Calculated mean nearest-neighbour distance and work function of films that contain yttrium

Calculated values of mean nearest-neighbour distance and work function are given below for 9 films that contain yttrium. All calculations were performed with PBE in Quantum ESPRESSO.

| crystal | crystal structure | film | mean nearest-neighbour distance (Å) | work function (eV) |
|---|---|---|---|---|
| Y3C2I(11-20) | P-3m1 | 3.7 Å | 2.408 | 2.214 |
| LaY(11-20) | R3m | 3.7 Å | 3.436 | 2.746 |
| La3Y(0001) | – | 9 Å, La at the surface | 3.650 | 3.167 |
| LiY3Ag(100) | – | 8 Å, Li at the surface | 3.041 | 3.210 |
| Y3CuAg(100) | – | 8 Å, Cu at the surface | 2.890 | 3.288 |
| YPb2BiP2S2(110) | – | 12 Å, Bi at the surface | 2.788 | 3.659 |
| YAl2N3(10-10) | P-3m1 | 10.8 Å | 1.963 | 3.672 |
| YInN2(110) | P4/mmm | 9.6 Å | 2.338 | 3.693 |
| YSc4N5(100) | C2/m | 4.7 Å | 2.031 | 3.784 |

At the top of the range in work function stands YSc4N5(100) with 3.784 eV. At the bottom stands Y3C2I(11-20) with 2.214 eV. Where the mean nearest-neighbour distance is larger, the work function is usually smaller. One exception is given by LiY3Ag(100) and Y3C2I(11-20), with values of mean nearest-neighbour distance of 3.041 Å and 2.408 Å and values of work function of 3.210 eV and 2.214 eV. Here the crystal with the larger mean nearest-neighbour distance, LiY3Ag(100), has the larger work function. The 3 crystals that contain nitrogen have a mean work function of 3.716 eV, against 3.047 eV for the remaining crystals.